This table collects PBEsol+D3 results for the band gaps of 14 crystals that contain potassium. I performed the calculations with GPAW 26.7.0. Before these calculations, I relaxed the crystal structures with a different method, r2SCAN. The mean atomic mass is taken from the formula of each crystal and does not come from the computations.

```
crystal           mean atomic mass (u)  band gap (eV)
KBaI3 (Pnma)                     111.4          3.784
KBaI3 (R-3)                      111.4          4.021
KBaI3 (P4/mbm)                   111.4          3.264
Cs5KS6 (Amm2)                     74.7          1.510
CsKS2 (P-62m)                     59.0          1.519
K6ZnSe4 (P6_3mc)                  56.0          1.667
KAgO (I4/mmm)                     54.3          1.512
K2SnCl6 (Fm-3m)                   45.5          2.389
CsK5S6 (Amm2)                     43.4          1.421
KS (P-62m)                        35.6          1.388
KAlSnO4 (P31c)                    35.5          2.730
KSrCO3F (P-6m2)                   29.4          4.145
KAlGeO4 (P31c)                    29.0          3.870
KAlSiO4 (P31c)                    22.6          4.590
```

Sorting the crystals by band gap reveals no clear pattern in the mean atomic mass. Along the series KAlSiO4 4.590 eV, KAlGeO4 3.870 eV, KAlSnO4 2.730 eV, the band gap falls at every step. In terms of band gap, KAlSiO4 (4.590 eV) and KS (1.388 eV) mark the two ends of the set. The 4 crystals that contain sulfur have a mean band gap of 1.460 eV, against 3.197 eV for the rest. I stress that calculations of this kind cannot tell whether every crystal here can be synthesised. Some are known only on paper.